Listed below are the elastic constant C33, bulk modulus, longitudinal speed of sound and minimum optical phonon frequency of 7 crystals that contain gallium. All values are calculated, with r2SCAN as the method and the unnamed code as the program.

| crystal | structure | C33 (GPa) | bulk modulus (GPa) | longitudinal speed of sound (km/s) | min. optical phonon at Γ (cm⁻¹) |
|---|---|---|---|---|---|
| GaAlN2 | P4/mmm | 409.77 | 261.3 | 9.41 | 234.18 |
| ScGa5N6 | R3 | 295.63 | 183.8 | 7.37 | 144.41 |
| ScGaIn2O6 | R3 | 255.97 | 187.5 | 6.84 | 141.94 |
| Al5GaAs3N3 | P3m1 | 208.08 | 108.4 | 6.62 | 49.93 |
| GaIn3N4 | P3m1 | 274.00 | 149.0 | 5.89 | 65.80 |
| GaInCu2O4 | P-3m1 | 427.51 | 152.5 | 5.81 | 44.10 |
| GaInAg2S4 | I-4 | 74.21 | 63.4 | 4.26 | 32.31 |

In general, the higher the minimum optical phonon frequency, the higher the longitudinal speed of sound, with some exceptions. One departure from the trend concerns GaIn3N4 and Al5GaAs3N3. With a minimum optical phonon frequency of 65.80 cm⁻¹, GaIn3N4 lies above Al5GaAs3N3 at 49.93 cm⁻¹, but its longitudinal speed of sound, 5.89 km/s, is lower than that of Al5GaAs3N3, 6.62 km/s. Taking separately the 4 crystals that contain indium, one obtains a mean minimum optical phonon frequency of 71.04 cm⁻¹. The other crystals give a mean of 142.84 cm⁻¹.